# Molybdenum-doped crystals and their substitution energy and gap between filled and empty levels

The following table gathers calculated substitution energy and gap between filled and empty levels for 8 molybdenum-doped crystals. The calculations were performed in GPAW at the PBE level.

| crystal | crystal structure | defect | substitution energy (eV) | gap between filled and empty levels (eV) |
|---|---|---|---|---|
| NbTl3Se4 | I-43m | Mo-doped, cell of 32 atoms | 1.89 | 0.0 |
| Ta2O5 | Cmmm | Mo-doped, cell of 28 atoms | 3.54 | 0.5 |
| Ba3SrNb2O9 | P-3m1 | Mo-doped, cell of 30 atoms | 3.12 | 0.0 |
| TaNbO5 | Cm | Mo-doped, cell of 28 atoms | 3.08 | 0.5 |
| TaNO | P2_1/c | Mo-doped, cell of 24 atoms | 3.26 | 0.0 |
| KNbF6 | P4_2/mcm | Mo-doped, cell of 32 atoms | 4.13 | 0.2 |
| NbAlFe2 | Heusler | Mo-doped, cell of 32 atoms | 0.90 | 0.0 |
| WS2 | – | Mo-doped, sheet, cell of 36 atoms | -0.20 | 1.7 |

The substitution energy does not appear to follow the gap between filled and empty levels in any consistent way here.